This table holds calculated density, mean nearest-neighbour distance and formation energy for 10 crystals that contain silicon. The method is AM05, the program VASP 6.6.1.

```
crystal                density (g/cm³)  mean nearest-neighbour distance (Å)  formation energy (eV/atom)
HfMoSi (P-62m)                  10.434                                 2.60                     −0.7046
HfCo6Si2Ge4 (P-6m2)              9.130                                 2.39                     −0.5230
ScAuSi (half-Heusler)            7.853                                 2.65                     −0.7034
NiMoSi (half-Heusler)            7.188                                 2.39                     −0.0054
HfTi4Ta2VSi8 (Cmmm)              7.158                                 2.57                     −0.5126
ScIrSi3 (I4mm)                   6.683                                 2.43                     −0.6961
LiSiPb (P6_3/mmc)                6.503                                 2.88                      0.1106
CoPd3Si8 (Pm-3m)                 5.664                                 2.36                     −0.3921
SiGe7 (Pmm2)                     4.893                                 2.44                      0.0085
SiGe (NiAs type)                 4.802                                 2.59                      0.2719
```

At 0.2719 eV/atom, the formation energy of SiGe is the highest in the table. At −0.7046 eV/atom, that of HfMoSi is the lowest. The density mostly falls as the formation energy rises: a higher formation energy tends to mean a lower density.

Against this tendency, NiMoSi has a higher formation energy than ScIrSi3 (−0.0054 eV/atom against −0.6961 eV/atom) and yet a higher density (7.188 g/cm³ against 6.683 g/cm³). The formation energy hardly differs between HfMoSi (−0.7046 eV/atom) and ScAuSi (−0.7034 eV/atom), while the density does (10.434 g/cm³ against 7.853 g/cm³).